Table of density of states near the Fermi level and maximum atomic spin moment for silicon-doped crystals that contain iron

Here we look at 9 silicon-doped crystals that contain iron. Their density of states near the Fermi level and maximum atomic spin moment were calculated with r2SCAN in the unnamed plane-wave code and are given in the table.

```
crystal,crystal structure,defect,DOS within 0.4 eV of the Fermi level (states/eV per atom),max. spin moment of an atom (μB)
Fe6Ge2B,P-62m,"Si-doped, cell of 27 atoms",0.4,2.54
FeCo2Ge,Heusler,"Si-doped, cell of 32 atoms",0.3,3.15
GaFeCo2,Heusler,"Si-doped, cell of 32 atoms",0.4,2.99
Fe2CoGe,F-43m,"Si-doped, cell of 32 atoms",0.6,2.89
GaFe3,Cu3Au type,"Si-doped, cell of 32 atoms",0.4,2.59
FeNi3,Cu3Au type,"Si-doped, cell of 32 atoms",0.7,3.23
Fe3Ge,Fm-3m,"Si-doped, cell of 32 atoms",0.8,2.72
Fe,bcc,"Si-doped, cell of 32 atoms",0.7,2.79
Ga4FeCo3,P4/mmm,"Si-doped, cell of 32 atoms",0.5,2.62
```

The largest maximum atomic spin moment belongs to Si-doped FeNi3 (3.23 μB). The smallest maximum atomic spin moment belongs to Si-doped Fe6Ge2B (2.54 μB). For these crystals, the density of states near the Fermi level and the maximum atomic spin moment seem to vary independently of each other.